### Calculated minimum direct gap, volume per atom and formation energy for crystals that contain silicon

The following table collects the minimum direct gap, volume per atom and formation energy for 16 crystals that contain silicon. Every entry comes from a calculation with vdW-DF-C09 in SIESTA.

```json
[
  {"crystal": "RuSi", "structure": "P2_13", "minimum direct gap (eV)": 0.31, "volume per atom (Å³)": 13.138, "formation energy (eV/atom)": -0.65},
  {"crystal": "Si3Ge5", "structure": "R3m", "minimum direct gap (eV)": 0.44, "volume per atom (Å³)": 22.330, "formation energy (eV/atom)": 0.02},
  {"crystal": "InSi2SbO8", "structure": "I-4m2", "minimum direct gap (eV)": 0.56, "volume per atom (Å³)": 11.071, "formation energy (eV/atom)": -2.02},
  {"crystal": "MgGa2SiO6", "structure": "P-6m2", "minimum direct gap (eV)": 0.63, "volume per atom (Å³)": 10.203, "formation energy (eV/atom)": -2.19},
  {"crystal": "SiGePb2O8", "structure": "C2/m", "minimum direct gap (eV)": 0.73, "volume per atom (Å³)": 11.510, "formation energy (eV/atom)": -1.54},
  {"crystal": "BaNa2SiTe4", "structure": "I-42m", "minimum direct gap (eV)": 1.03, "volume per atom (Å³)": 33.856, "formation energy (eV/atom)": -0.89},
  {"crystal": "Si4SnC5", "structure": "I-4m2", "minimum direct gap (eV)": 1.17, "volume per atom (Å³)": 11.579, "formation energy (eV/atom)": 0.04},
  {"crystal": "VInSi2O8", "structure": "I-4m2", "minimum direct gap (eV)": 1.20, "volume per atom (Å³)": 10.240, "formation energy (eV/atom)": -2.32},
  {"crystal": "MgAl2SiO6", "structure": "P-6m2", "minimum direct gap (eV)": 1.43, "volume per atom (Å³)": 9.645, "formation energy (eV/atom)": -2.70},
  {"crystal": "HfPtSi", "structure": "half-Heusler", "minimum direct gap (eV)": 2.11, "volume per atom (Å³)": 18.538, "formation energy (eV/atom)": -1.00},
  {"crystal": "SiC", "structure": "R3m", "minimum direct gap (eV)": 2.78, "volume per atom (Å³)": 10.577, "formation energy (eV/atom)": -0.26},
  {"crystal": "BaNa2SiS4", "structure": "I-42m", "minimum direct gap (eV)": 2.91, "volume per atom (Å³)": 24.097, "formation energy (eV/atom)": -1.55},
  {"crystal": "SiC", "structure": "P6_3mc", "minimum direct gap (eV)": 3.29, "volume per atom (Å³)": 10.589, "formation energy (eV/atom)": -0.26},
  {"crystal": "SiC", "structure": "wurtzite", "minimum direct gap (eV)": 3.88, "volume per atom (Å³)": 10.583, "formation energy (eV/atom)": -0.25},
  {"crystal": "Si3N4", "structure": "I-43d", "minimum direct gap (eV)": 4.05, "volume per atom (Å³)": 9.765, "formation energy (eV/atom)": -1.35},
  {"crystal": "CaSiF6", "structure": "Fm-3m", "minimum direct gap (eV)": 7.35, "volume per atom (Å³)": 15.258, "formation energy (eV/atom)": -3.69}
]
```

In this set of crystals, knowing the volume per atom tells us little about the minimum direct gap. If we pick out the 5 crystals that contain oxygen, their mean minimum direct gap is 0.91 eV, compared with 2.67 eV for the remaining ones.